### Electron affinity, band gap and ionisation energy in films that contain silicon

The table lists the electron affinity, band gap and ionisation energy of 12 films that contain silicon, calculated with LDA in GPAW. These calculations used structures relaxed in advance with PBEsol.

\begin{tabular}{lrrrrr}
\hline
crystal & crystal structure & film & electron affinity (eV) & band gap (eV) & ionisation energy (eV) \\
\hline
Si5Ge(010) & Imm2 & 11.6 Å, H-capped & 3.84 & 0.845 & 4.7 \\
Si2GeN4(010) & P2\_1/m & 6.0 Å & 4.69 & 1.606 & 6.3 \\
Si3SnC4(11-20) & P3m1 & 6.4 Å & 4.68 & 0.687 & 5.4 \\
MgSiAs2(11-20) & – & 10 Å, As at the surface & 4.51 & 0.392 & 4.9 \\
Sc2Si2O7(110) & C2/m & 10.1 Å & 3.39 & 4.127 & 7.5 \\
SnSiO4(100) & Pmn2\_1 & 5.9 Å & 6.35 & 1.255 & 7.6 \\
ZnSiO3(001) & C2/m & 11.0 Å & 5.15 & 2.855 & 8.0 \\
TiSiC2(11-20) & P3m1 & 4.9 Å & 4.14 & 0.372 & 4.5 \\
SiO2(001) & P4\_32\_12 & 7.0 Å & 4.77 & 3.557 & 8.3 \\
SiGePbC(11-20) & R3m & 3.8 Å & 4.14 & 0.792 & 4.9 \\
Si3Ge(11-20) & R3m & 5.8 Å, H-capped & 3.51 & 1.384 & 4.9 \\
SiGeO4(100) & Pmn2\_1 & 8.3 Å & 6.09 & 1.082 & 7.2 \\
\hline
\end{tabular}

Where the ionisation energy is higher, the band gap is mostly larger too. Si3SnC4(11-20) departs from this tendency: its ionisation energy is higher than that of Si5Ge(010) (5.4 eV against 4.7 eV), yet its band gap is smaller (0.687 eV against 0.845 eV). The 5 crystals in the table that contain oxygen differ in mean band gap from the others: 2.575 eV compared with 0.868 eV.